Calculations with PBEsol in VASP 6.6.1 gave volume per atom, density, band gap and formation energy for 7 crystals of space group Immm that contain chlorine. The results are listed below.

\begin{tabular}{lrrrr}
\hline
crystal & volume per atom (Å³) & density (g/cm³) & band gap (eV) & formation energy (eV/atom) \\
\hline
Rb5Br2Cl3 & 37.06 & 3.1 & 4.409 & -1.927 \\
Rb2CdI3Cl & 39.87 & 4.2 & 1.874 & -1.339 \\
KIn2Cl3 & 30.77 & 3.4 & 2.001 & -1.160 \\
Ag5Br2Cl3 & 21.24 & 6.3 & 0.593 & -0.401 \\
Ag3SCl2 & 19.17 & 6.2 & 0.000 & -0.253 \\
Cu5Br2Cl3 & 16.73 & 5.8 & 0.276 & -0.230 \\
Au5Br2Cl3 & 21.48 & 9.7 & 0.000 & 0.167 \\
\hline
\end{tabular}

Rb2CdI3Cl has the largest volume per atom in the table, 39.87 Å³. The smallest volume per atom belongs to Cu5Br2Cl3, with 16.73 Å³. A higher formation energy mostly goes with a smaller volume per atom. Compare Au5Br2Cl3 and Ag3SCl2. For Au5Br2Cl3, the formation energy is 0.167 eV/atom, for Ag3SCl2 it is -0.253 eV/atom. So the formation energy of Au5Br2Cl3 is higher. But the volume per atom of Au5Br2Cl3, 21.48 Å³, is larger than that of Ag3SCl2, 19.17 Å³. Going down the group, the volume per atom rises steadily: Cu5Br2Cl3 16.73 Å³, Ag5Br2Cl3 21.24 Å³, Au5Br2Cl3 21.48 Å³.

Band gaps calculated with PBEsol are usually smaller than measured ones.